# Densities of states near the Fermi level of crystals that contain nickel

Calculations with vdW-DF2, performed in SIESTA, provide the densities of states near the Fermi level of the 19 crystals that contain nickel gathered in the following table. All calculations start from crystal structures that were first relaxed with PBEsol. The mean atomic mass listed in the table follows from the formula alone and was not computed.

```
crystal	structure	DOS within 0.2 eV of the Fermi level (states/eV per atom)	mean atomic mass (u)
MnCoNiPt	Pmmm	1.229	92
NiPtSi	half-Heusler	0.512	94
NiSi	Pnma	0.255	43
MnFe2NiPt2	P4/mmm	0.796	103
NiSi	P2_13	0.322	43
Fe3CoNiPt	Pm	0.750	80
In2NiSnO6	P-6m2	0.132	50
NiPdSi2	Pmn2_1	0.288	55
MnFe2Ni5Pt2	P4mm	1.176	85
Co4Ni	C2/m	1.088	59
Co3Ni2Ru	P3m1	1.139	66
Zr2InCoNi	Cmmm	0.696	83
Co2Ni	CdI2 type	0.900	59
CoNiSi4	P4/mmm	0.185	38
NiAg2GeO4	Pmm2	0.238	51
LaNiBN	P4/nmm	0.441	56
CoNiSi2	P2_1	0.400	43
CoNiSiGe	Pmc2_1	0.331	55
NiAg2Sn	P4/nmm	0.450	98
```

- A higher mean atomic mass generally goes along with a higher density of states near the Fermi level in this set.
- Among the departures from this tendency is NiAg2Sn. Its mean atomic mass of 98 u exceeds the 59 u of Co4Ni, whereas its density of states near the Fermi level (0.450 states/eV per atom) is lower than the 1.088 states/eV per atom found for Co4Ni.
- The 3 crystals that contain manganese have a mean density of states near the Fermi level of 1.067 states/eV per atom, compared with 0.508 states/eV per atom for the rest.
- Among these crystals, MnCoNiPt has the highest density of states near the Fermi level, at 1.229 states/eV per atom, while In2NiSnO6 has the lowest, at 0.132 states/eV per atom.